The following table holds effective hole mass and band gap of 9 crystals of space group Cmmm, as computed with PBE in GPAW. The structures come from an earlier relaxation with PBEsol, a different method from the one used here. We take the mean atomic mass from the formula, not from the calculations.

```
crystal      hole mass (mₑ)  mean atomic mass (u)  band gap (eV)
TlSbI4                 0.34                   139          0.508
NbInO4                 1.96                    45          2.098
TaSbO4                 1.25                    61          0.814
Si3CO8                 1.38                    19          2.113
NbBiO4                 0.36                    61          1.340
TlAsI4                 0.27                   131          0.315
Rb2Sn2BrCl5            0.08                    67          0.664
La2YAl3O9              0.85                    39          3.299
TlBiI4                 0.41                   153          0.810
```

Among these crystals, NbInO4 shows the largest effective hole mass (1.96 mₑ), while Rb2Sn2BrCl5 shows the smallest (0.08 mₑ). The band gap and the effective hole mass tend to rise together here: a larger band gap usually comes with a larger effective hole mass. Compare La2YAl3O9 with NbInO4: the band gap of La2YAl3O9 is larger (3.299 eV against 2.098 eV), and still its effective hole mass is smaller, at 0.85 mₑ against 1.96 mₑ. TaSbO4 matches TlBiI4 closely in band gap (0.814 eV against 0.810 eV) but not in effective hole mass, where it has 1.25 mₑ against 0.41 mₑ. Mean effective hole mass: 1.16 mₑ for the 5 crystals that contain oxygen, 0.28 mₑ for all others. The effective hole mass climbs steadily down the group: TlAsI4 0.27 mₑ, TlSbI4 0.34 mₑ, TlBiI4 0.41 mₑ. Only one element differs between neighbours.